In this example we look at 6 point defects in crystals that contain oxygen. For each of them the table gives the gap between filled and empty levels and change in volume per atom, all calculated with HSE06 using the unnamed code.

```
crystal   crystal structure                      defect  gap between filled and empty levels (eV)  change in volume (%)
In2Ge2O7               C2/m   B-doped, cell of 33 atoms                                      2.47                  -3.2
Ba3SnO                Pm-3m  Si-doped, cell of 35 atoms                                      0.00                  -0.8
ZrSiO4               I4_1/a  Ge-doped, cell of 48 atoms                                      6.00                   0.8
LiTaO3                  R3c  Si-doped, cell of 40 atoms                                      1.20                   4.1
NiO                    R-3m   S-doped, cell of 28 atoms                                      4.07                   4.2
Ga2O3                  C2/m  Hf-doped, cell of 30 atoms                                      0.00                   4.7
```

Reading down the column, we find that the change in volume per atom is largest for Hf-doped Ga2O3, at 4.7 %, and smallest for B-doped In2Ge2O7, at -3.2 %. The gap between filled and empty levels and the change in volume per atom do not seem to follow each other in any clear way for the crystals listed.